**Computed values of electron affinity, band gap and ionisation energy for films that contain magnesium**

I used GPAW with revPBE to calculate the electron affinity, band gap and ionisation energy of 10 films that contain magnesium. The table collects the results. The crystal structures come from an earlier relaxation with PBE.

| crystal | crystal structure | film | electron affinity (eV) | band gap (eV) | ionisation energy (eV) |
|---|---|---|---|---|---|
| MgZn4S5(11-20) | – | 8 Å, S at the surface | 3.40 | 2.8 | 6.15 |
| MgHgS2(11-20) | R3m | 4.1 Å | 3.38 | 2.7 | 6.05 |
| MgSiO3(001) | C2/c | 9.9 Å | 3.00 | 3.0 | 6.00 |
| Mg2Zn8Se5S5(11-20) | – | 8 Å, Se at the surface | 3.39 | 2.6 | 5.94 |
| SrMgS2(001) | – | 12 Å, Mg at the surface | 4.03 | 1.9 | 5.92 |
| MgCd2Se3(10-10) | P6_3mc | 11.3 Å | 4.24 | 1.5 | 5.78 |
| MgZnO2(11-20) | P3m1 | 4.9 Å | 3.25 | 2.3 | 5.53 |
| Mg2Zn8S5O5(11-20) | – | 8 Å, O at the surface | 3.62 | 1.8 | 5.43 |
| MgPbSeS(11-20) | R3m | 8.1 Å | 3.08 | 2.0 | 5.08 |
| Mg2Sn(111) | antifluorite | 3.9 Å | 3.44 | 0.3 | 3.70 |

The band gap ranges from 0.3 eV for Mg2Sn(111) to 3.0 eV for MgSiO3(001). Crystals with a larger band gap mostly have a higher ionisation energy as well. I note MgPbSeS(11-20) and MgCd2Se3(10-10) as one departure from the rule. The band gap of MgPbSeS(11-20) (2.0 eV) is larger than that of MgCd2Se3(10-10) (1.5 eV), and still its ionisation energy, 5.08 eV, is lower than 5.78 eV.